The following table gives the calculated estimated Vickers hardness, Debye temperature, elastic constant C11 and basal-plane lattice thermal conductivity at 300 K for each of 6 crystals of space group I-4m2. All values were obtained with PBEsol in VASP 6.6.1.

\begin{tabular}{lrrrr}
\hline
crystal & estimated Vickers hardness (GPa) & elastic Debye temperature (K) & C11 (GPa) & basal-plane lattice thermal conductivity at 300 K (W/(m K)) \\
\hline
Ga3AsP2 & 7 & 395 & 155.3 & 40.92 \\
AlGa2AsP2 & 7 & 412 & 152.7 & 31.03 \\
Al3AsP2 & 7 & 469 & 149.0 & 47.80 \\
AlIn2AsP2 & 5 & 314 & 122.5 & 21.53 \\
In3AsP2 & 5 & 273 & 110.1 & 35.49 \\
Ga3In2Sb5 & 4 & 224 & 84.4 & 11.84 \\
\hline
\end{tabular}

The basal-plane lattice thermal conductivity at 300 K is highest for Al3AsP2, which reaches 47.80 W/(m K), and lowest for Ga3In2Sb5, which has 11.84 W/(m K). A general tendency may be observed here: the higher the estimated Vickers hardness, the higher, as a rule, the basal-plane lattice thermal conductivity at 300 K. One exception is AlGa2AsP2. Its estimated Vickers hardness of 7 GPa exceeds the 5 GPa of In3AsP2, while its basal-plane lattice thermal conductivity at 300 K, at 31.03 W/(m K), is lower than that of In3AsP2, at 35.49 W/(m K). The series Al3AsP2 47.80 W/(m K), Ga3AsP2 40.92 W/(m K), In3AsP2 35.49 W/(m K) differs only in one element, taken from successive rows of the same group. Along it, the basal-plane lattice thermal conductivity at 300 K decreases throughout.